Table of density, minimum direct gap and formation energy for crystals of space group Cm

The table lists the density, minimum direct gap and formation energy of 16 crystals of space group Cm, as calculated with r2SCAN in VASP. The column of mean atomic mass is taken from the formulae and does not depend on the calculations.

\begin{tabular}{lrrrr}
\hline
crystal & density (g/cm³) & minimum direct gap (eV) & mean atomic mass (u) & formation energy (eV/atom) \\
\hline
Zn2PbTe2Se & 6.042 & 1.222 & 112.0 & -0.489 \\
Ta2Nb4O15 & 5.980 & 3.198 & 46.4 & -2.953 \\
Pb4IBr7 & 5.478 & 3.049 & 126.3 & -1.138 \\
Mg2Zn5CdO8 & 5.167 & 1.327 & 38.5 & -1.903 \\
AlInSe3 & 5.120 & 1.412 & 75.7 & -0.777 \\
Ga2B3N5 & 5.108 & 4.191 & 24.2 & -0.797 \\
Zn2Cd3HgS6 & 5.076 & 1.353 & 71.7 & -0.734 \\
Ga6SbAs3P2 & 5.014 & 0.561 & 68.9 & -0.394 \\
AlGaIn4P6 & 4.310 & 1.433 & 61.8 & -0.437 \\
Al3GaO6 & 4.260 & 4.708 & 24.7 & -3.037 \\
Ga4P3F3 & 4.184 & 2.488 & 42.9 & -1.366 \\
AlGaPN & 3.899 & 0.502 & 35.4 & -0.683 \\
Sc3Al4GaN8 & 3.695 & 3.733 & 26.5 & -1.564 \\
CaMg2CdSe4 & 3.693 & 2.518 & 64.6 & -1.399 \\
Mg4TeSe2S & 3.203 & 2.650 & 51.9 & -1.392 \\
Mg3SeS2 & 2.520 & 3.682 & 36.0 & -1.592 \\
\hline
\end{tabular}

Values of minimum direct gap extend from 0.502 eV, calculated for AlGaPN, up to 4.708 eV, calculated for Al3GaO6. Crystals with a larger minimum direct gap tend to have a lower formation energy. An exception is formed by Ga2B3N5 and Mg2Zn5CdO8: Ga2B3N5 has the larger minimum direct gap (4.191 eV against 1.327 eV), yet its formation energy is higher (−0.797 eV/atom against −1.903 eV/atom). Nearly equal minimum direct gap (1.327 eV for Mg2Zn5CdO8, 1.353 eV for Zn2Cd3HgS6) does not imply similar formation energy here, as the values of −1.903 eV/atom and −0.734 eV/atom show. It cannot be concluded from these calculations that all of the crystals can be made. Some exist only on paper.